## Maximum shift of a host atom and density of states near the Fermi level for a set of point defects in crystals that contain hafnium

For 10 point defects in crystals that contain hafnium, the maximum shift of a host atom and density of states near the Fermi level given here were calculated with r2SCAN, using VASP.

```
crystal	crystal structure	defect	max. shift of a host atom (Å)	DOS within 0.4 eV of the Fermi level (states/eV per atom)
Hf2Cu	I4/mmm	Hf-on-Cu antisite, cell of 27 atoms	0.08	0.765
HfMo2	cubic Laves	Mo-on-Hf antisite, cell of 24 atoms	0.02	0.587
Hf2Al3	Fdd2	Al interstitial, cell of 31 atoms	0.95	0.393
Hf4AlGaN2	P-6m2	Al vacancy, cell of 31 atoms	0.06	0.383
HfNbC2	P4/mmm	B interstitial, cell of 33 atoms	0.49	0.270
HfTi3C2N2	Pmmm	Hf vacancy, cell of 31 atoms	0.09	0.252
Zr3Hf2CN4	R3m	Zr vacancy (site 1 of 3), cell of 29 atoms	0.12	0.248
HfSi2	Cmcm	Si vacancy (next to 4 Hf and 4 Si), cell of 29 atoms	0.07	0.234
Zr2Hf2C3N	R-3m	O interstitial, cell of 33 atoms	0.16	0.168
HfTiC2	P4/mmm	Ti-on-Hf antisite, cell of 32 atoms	0.04	0.134
```

The density of states near the Fermi level does not follow the maximum shift of a host atom in any clear way here. The maximum shift of a host atom is largest for the Al interstitial in Hf2Al3 and smallest for the Mo-on-Hf antisite in HfMo2, with values of 0.95 Å and 0.02 Å.